Calculated band gap and ionisation energy for films with (11-20) faces

I ran PBE calculations in CP2K for 9 films with (11-20) faces, and the table collects the resulting band gap and ionisation energy. Before these calculations, I had relaxed the crystal structures with PBEsol.

| crystal | crystal structure | film | band gap (eV) | ionisation energy (eV) |
|---|---|---|---|---|
| SrAl2InSb(11-20) | P3m1 | 4.5 Å | 0.54 | 3.96 |
| In2SbP(11-20) | P3m1 | 8.7 Å | 1.10 | 4.93 |
| In3AsP2(11-20) | P3m1 | 8.4 Å | 1.17 | 5.16 |
| Al3As2P(11-20) | P3m1 | 9.9 Å | 0.84 | 5.54 |
| AlInP2(11-20) | R3m | 8.0 Å | 1.49 | 5.70 |
| Al2AsP(11-20) | P3m1 | 9.8 Å | 1.69 | 5.71 |
| AlAgS2(11-20) | P3m1 | 15.7 Å | 1.59 | 5.86 |
| YAlO3(11-20) | R-3c | 5.3 Å | 4.09 | 6.47 |
| ScAlO3(11-20) | R3c | 5.1 Å | 3.60 | 6.57 |

- Of all the crystals in the table, YAlO3(11-20) has the largest band gap, 4.09 eV. The smallest band gap, 0.54 eV, belongs to SrAl2InSb(11-20).
- Crystals with a higher ionisation energy mostly turn out to have a larger band gap as well.
- The rule does not hold for Al3As2P(11-20) compared with In2SbP(11-20). Its ionisation energy is higher (5.54 eV versus 4.93 eV), but its band gap is smaller (0.84 eV versus 1.10 eV).
- Splitting the table in two, I get a mean band gap of 1.07 eV for the 4 crystals that contain indium and of 2.36 eV for the rest.